**Calculated minimum direct gaps of crystals of space group Pm that contain nitrogen**

The table lists minimum direct gaps for 11 crystals of space group Pm that contain nitrogen, calculated with PBE0 in VASP. Structures were relaxed beforehand with PBE. The mean atomic mass is taken from the formula rather than computed.

```
crystal    mean atomic mass (u)  minimum direct gap (eV)
Y3Sc4AlN8                  36.6                    2.004
Y3Sc4GaN8                  39.3                    2.126
Y3Sc4InN8                  42.1                    2.238
AlInB2N4                   27.4                    2.717
YAlB2N4                    24.2                    3.171
Al2InBN4                   29.5                    3.904
YAl2BN4                    26.2                    4.085
ScAlB2N4                   18.7                    4.111
ScAl2BN4                   20.7                    5.078
Al2GaBN4                   23.8                    5.611
AlGaB2N4                   21.8                    6.163
```

Of all entries, AlGaB2N4 has the largest minimum direct gap, at 6.163 eV, and Y3Sc4AlN8 the smallest, at 2.004 eV. Where the minimum direct gap is larger, the mean atomic mass is usually lower.

This does not hold for Y3Sc4InN8 and Y3Sc4AlN8. Although Y3Sc4InN8 has the larger minimum direct gap (2.238 eV against 2.004 eV), its mean atomic mass of 42.1 u is higher than the 36.6 u of Y3Sc4AlN8. The series Y3Sc4AlN8 2.004 eV, Y3Sc4GaN8 2.126 eV, Y3Sc4InN8 2.238 eV shows a minimum direct gap that rises at every step down the group.